For 8 crystals of space group P2_1, the lattice parameter b and formation energy were calculated with r2SCAN+D3(BJ)-ATM in the unnamed code and are given in the table. Values of the mean atomic mass derive from the formula rather than from the calculations.

| crystal | b (Å) | formation energy (eV/atom) | mean atomic mass (u) |
|---|---|---|---|
| H6C8O | 5.9275 | −0.136 | 8 |
| H6C8S | 6.0214 | −0.062 | 9 |
| H6SeC8 | 6.1637 | −0.019 | 12 |
| TeH6C8 | 6.4286 | 0.023 | 15 |
| TiSiN2O | 5.0012 | −1.904 | 24 |
| SiGeN2O | 4.9680 | −1.268 | 29 |
| YNbO4 | 5.1873 | −3.392 | 41 |
| YTaO4 | 5.1799 | −3.513 | 56 |

The lattice parameter b ranges from 4.9680 Å for SiGeN2O to 6.4286 Å for TeH6C8. A tendency is seen for the lattice parameter b to be larger in crystals whose formation energy is higher.

This does not hold for SiGeN2O and YNbO4. The formation energy of SiGeN2O is higher, −1.268 eV/atom against −3.392 eV/atom, while its lattice parameter b is smaller, 4.9680 Å against 5.1873 Å. The 4 crystals that contain carbon have a mean lattice parameter b of 6.1353 Å, the others one of 5.0841 Å.